We ran PBE calculations in VASP for 16 films with (100) faces and report their ionisation energy, minimum direct gap and surface energy in the following table.

| crystal | crystal structure | film | ionisation energy (eV) | minimum direct gap (eV) | surface energy (J/m²) |
|---|---|---|---|---|---|
| RbAlF4(100) | P4/mbm | 5.2 Å | 7.425 | 5.770 | 0.336 |
| GaInO3(100) | C2/m | 6.5 Å | 6.744 | 1.815 | 0.373 |
| AlIn2Sb3(100) | I-4m2 | 6.9 Å | 4.653 | 0.613 | 0.434 |
| ZnHg2Te2Se(100) | I-4m2 | 4.5 Å | 5.183 | 1.131 | 0.110 |
| In3Sb2As(100) | Imm2 | 9.2 Å | 4.679 | 0.726 | 0.361 |
| BAsO4(100) | I-4 | 6.9 Å | 7.035 | 3.304 | 1.517 |
| ZnGeN2(100) | Pna2_1 | 11.0 Å | 5.480 | 1.025 | 1.526 |
| ZrSiO4(100) | I-4m2 | 7.5 Å | 5.797 | 3.417 | 0.602 |
| Te5Se(100) | P2 | 17.4 Å | 4.991 | 0.607 | 0.392 |
| Si2GeC(100) | Pmn2_1 | 6.7 Å | 4.963 | 0.743 | 0.643 |
| Al3AsP2(100) | I-4m2 | 7.9 Å | 5.557 | 1.695 | 0.812 |
| SrI2(100) | Pnma | 6.3 Å | 6.407 | 3.992 | 0.055 |
| Sc2GeTe3Se(100) | Imm2 | 14.5 Å | 4.755 | 0.705 | 0.100 |
| ZrHfS4(100) | I-4m2 | 10.1 Å | 6.131 | 1.486 | 0.235 |
| Cd3Se2S(100) | Imm2 | 8.6 Å | 5.821 | 1.448 | 0.280 |
| BaSrZrHfO6(100) | I-4 | 5.9 Å | 4.939 | 3.619 | 0.910 |

Of all entries, ZnGeN2(100) has the highest surface energy (1.526 J/m²), while SrI2(100) has the lowest (0.055 J/m²). The surface energy does not follow the ionisation energy in any clear way in this set.